Change in volume per atom and distance to the site's neighbours of sulfur-doped crystals that contain nitrogen

The table lists the change in volume per atom and distance to the site's neighbours of 11 sulfur-doped crystals that contain nitrogen. All values were calculated with PET-OMAD-S in UPET.

```
crystal	crystal structure	defect	change in volume (%)	mean distance to neighbours (Å)
TiMoN	Imma	S-doped, cell of 30 atoms	3.2	2.28
TiN	I4/mmm	S-doped, −0.75% biaxial strain in the (001) plane, cell of 32 atoms	1.7	2.28
TaNbVN3	P3m1	S-doped, cell of 24 atoms	3.8	2.28
TiMoN2	P-6m2	S-doped, cell of 36 atoms	3.1	2.29
MoN	P6_3/mmc	S-doped, cell of 32 atoms	2.9	2.30
Ta2W3CN4	P-6m2	S-doped, cell of 40 atoms	1.8	2.32
Nb2MoN3	P-6m2	S-doped, cell of 24 atoms	3.7	2.33
Ti4MoN5	C2/m	S-doped, cell of 30 atoms	3.8	2.37
TaNbCN	P3m1	S-doped, cell of 36 atoms	2.4	2.38
Hf2Ti3N5	I4/mmm	S-doped, cell of 50 atoms	2.0	2.38
YScInN3	Cmcm	S-doped, cell of 24 atoms	4.8	2.54
```

The change in volume per atom ranges from 1.7 % for S-doped TiN to 4.8 % for S-doped YScInN3. In this table, distance to the site's neighbours and change in volume per atom show no clear relation. With similar distances to the site's neighbours of 2.32 Å and 2.33 Å, S-doped Ta2W3CN4 and S-doped Nb2MoN3 still differ in change in volume per atom, at 1.8 % and 3.7 %.